**Computed elastic constant C33, Poisson's ratio, transverse speed of sound and maximum zone-centre phonon frequency without LO shift of crystals that contain gallium**

We calculated elastic constant C33, Poisson's ratio, transverse speed of sound and maximum zone-centre phonon frequency without LO shift for 16 crystals that contain gallium. The method was MACE-MPA-0. The program was MACE. The results are listed below.

```
crystal     structure  C33 (GPa)  Poisson's ratio  transverse speed of sound (km/s)  max. phonon at Γ, no LO shift (cm⁻¹)
Sr2GaSbO6      P4/mmm        203            0.242                               3.8                                728.28
AlGa5N6            R3        352            0.234                               4.3                                670.68
Ti2GaCuO6          R3        249            0.345                               3.4                                646.85
YGaO3             R3c        121            0.284                               3.2                                641.54
ScGaBi2O6         R-3        170            0.255                               2.7                                624.58
YSc2Ga2N5        R-3m        351            0.303                               3.8                                587.17
MgGa2N2          R-3m        246            0.273                               2.9                                467.46
Al2GaInS6       P-3m1        161            0.337                               3.0                                453.09
MgMn2GaNi4       R-3m        270            0.358                               2.5                                325.45
AlGaIn2Se6      P-6m2         98            0.391                               1.6                                310.83
GaIn2As2P        P3m1        111            0.313                               2.2                                306.14
GaRu3Ge2       P6/mmm        279            0.355                               2.4                                257.70
Mn2GaCo4Sn       R-3m        335            0.291                               3.0                                237.59
NaSrGa6        P4/mmm         51            0.277                               1.9                                220.03
GaCo4Ru3       P4/mmm        289            0.294                               3.2                                210.98
Ga3Ag2          P-3m1         74            0.459                               0.8                                152.70
```

A higher maximum zone-centre phonon frequency without LO shift tends to go with a higher transverse speed of sound. Compare MgMn2GaNi4 with GaCo4Ru3. The maximum zone-centre phonon frequency without LO shift of MgMn2GaNi4, 325.45 cm⁻¹, is higher than the 210.98 cm⁻¹ of GaCo4Ru3. The transverse speed of sound of MgMn2GaNi4, 2.5 km/s, is lower than the 3.2 km/s of GaCo4Ru3. This goes against the tendency.